## The net spin moment per atom and in-plane Young's modulus of single layers

Below are 7 single layers with their net spin moment per atom and in-plane Young's modulus, each calculated with PBEsol using GPAW.

```
crystal,net moment per atom (μB),in-plane Young's modulus (N/m)
VSeS,0.28,88
CrGaS2Cl2,0.50,80
NiBrCl,0.67,51
FeCl2,1.33,41
FeI2,1.33,37
CrCl3,0.75,36
FeCl3,1.25,23
```

The 3 crystals that contain iron have a mean net spin moment per atom of 1.30 μB, and the others one of 0.55 μB. On the whole, a higher in-plane Young's modulus goes with a smaller net spin moment per atom, but not in every case. One exception is FeCl2, with an in-plane Young's modulus of 41 N/m and a net spin moment per atom of 1.33 μB, compared with CrCl3, with an in-plane Young's modulus of 36 N/m and a net spin moment per atom of 0.75 μB. Its in-plane Young's modulus is higher, but its net spin moment per atom is larger.